# Iron-doped crystals: maximum atomic spin moment and gap between filled and empty levels from calculation

This table reports the maximum atomic spin moment and gap between filled and empty levels of 15 iron-doped crystals, calculated with r2SCAN using VASP.

```
crystal,crystal structure,defect,max. spin moment of an atom (μB),gap between filled and empty levels (eV)
Al3BN4,Cmc2_1,"Fe-doped, cell of 48 atoms",3.82,1.59
ZnAg2I4,Pmn2_1,"Fe-doped, cell of 28 atoms",3.46,0.87
NiF2,rutile,"Fe-doped, cell of 24 atoms",3.69,0.55
GaInP2,Pmn2_1,"Fe-doped, cell of 32 atoms",3.58,0.49
GaAs,zinc blende,"Fe-doped, cell of 32 atoms",3.58,0.38
AlGaIn2As4,P-42m,"Fe-doped, cell of 32 atoms",3.60,0.37
CoCu2SnS4,I-42m,"Fe-doped, cell of 32 atoms",3.31,0.24
In2AsP,P3m1,"Fe-doped, cell of 36 atoms",3.61,0.22
AlGa4As5,R3m,"Fe-doped, cell of 30 atoms",3.59,0.14
InSb,zinc blende,"Fe-doped, cell of 32 atoms",3.51,0.08
ZnGeAs2,I-42d,"Fe-doped, cell of 32 atoms",3.37,0.00
PtSnSe4,Imma,"Fe-doped, cell of 24 atoms",2.19,0.00
Mg3BN3,P6_3/mmc,"Fe-doped, cell of 42 atoms",3.42,0.00
SiO2,P6_322,"Fe-doped, cell of 36 atoms",3.45,0.00
TiSiC2,P3m1,"Fe-doped, cell of 48 atoms",3.07,0.00
```

With 3.82 μB, Fe-doped Al3BN4 shows the largest maximum atomic spin moment in the table, while the smallest maximum atomic spin moment, 2.19 μB, belongs to Fe-doped PtSnSe4. There is a general tendency for the gap between filled and empty levels to be larger where the maximum atomic spin moment is larger. One deviation concerns Fe-doped In2AsP and Fe-doped ZnAg2I4, where the maximum atomic spin moment is larger for Fe-doped In2AsP (3.61 μB, compared with 3.46 μB for Fe-doped ZnAg2I4) but the gap between filled and empty levels of Fe-doped In2AsP (0.22 eV) is smaller than that of Fe-doped ZnAg2I4 (0.87 eV). A further counterexample is given by Fe-doped InSb relative to Fe-doped CoCu2SnS4. Here the larger maximum atomic spin moment belongs to Fe-doped InSb (3.51 μB vs. 3.31 μB), and yet Fe-doped InSb has a smaller gap between filled and empty levels, 0.08 eV as opposed to 0.24 eV. For Fe-doped ZnAg2I4 and Fe-doped Mg3BN3, the maximum atomic spin moment is nearly identical (3.46 μB and 3.42 μB), whereas the gap between filled and empty levels differs markedly (0.87 eV and 0.00 eV).